# Calculated density of states near the Fermi level, surface energy, mean nearest-neighbour distance and work function of films that contain ruthenium

The table lists the density of states near the Fermi level, surface energy, mean nearest-neighbour distance and work function of 13 films that contain ruthenium. All values were calculated with PBE in CP2K 2026.2.

```
crystal	crystal structure	film	DOS within 0.2 eV of the Fermi level (states/eV per atom)	surface energy (J/m²)	mean nearest-neighbour distance (Å)	work function (eV)
Hf2NiRu(110)	Heusler	6.8 Å	0.840	1.81	2.7041	4.177
TaRu3(111)	Cu3Au type	6.7 Å	1.229	2.42	2.6760	4.880
BaRu2As2(101)	I4/mmm	11.9 Å	0.695	1.16	2.6333	4.147
TiRu2W(110)	P4/mmm	12.5 Å	0.856	2.40	2.6158	4.519
IrRu(11-20)	WC type	5.5 Å	1.689	3.27	2.5793	4.696
RhRu(11-20)	R-3m	5.3 Å	1.620	2.66	2.5707	4.571
TiTaRu2(110)	P4/mmm	4.4 Å	0.772	2.22	2.5643	4.439
NiPtRu2(110)	P4mm	7.6 Å	1.371	2.52	2.5437	5.057
LaRu2P2(100)	I4/mmm	8.1 Å	0.647	1.60	2.4787	4.179
Al4CoRu(11-20)	R-3m	4.0 Å	0.596	1.48	2.3690	4.145
SrRuO3(001)	Pnma	11.1 Å	1.010	1.07	2.0694	4.590
NbRuO4(010)	Cmmm	9.9 Å	0.760	0.66	1.9876	5.110
RuO2(100)	rutile	8.9 Å	0.594	1.37	1.9368	5.724
```

The density of states near the Fermi level is highest for IrRu(11-20) and lowest for RuO2(100). The values are 1.689 states/eV per atom and 0.594 states/eV per atom. The density of states near the Fermi level tends to follow the surface energy. It is mostly higher where the surface energy is higher. LaRu2P2(100) and SrRuO3(001) break the tendency. With 1.60 J/m², the surface energy of LaRu2P2(100) is higher than the 1.07 J/m² of SrRuO3(001). Its density of states near the Fermi level, 0.647 states/eV per atom, is lower than the 1.010 states/eV per atom of SrRuO3(001).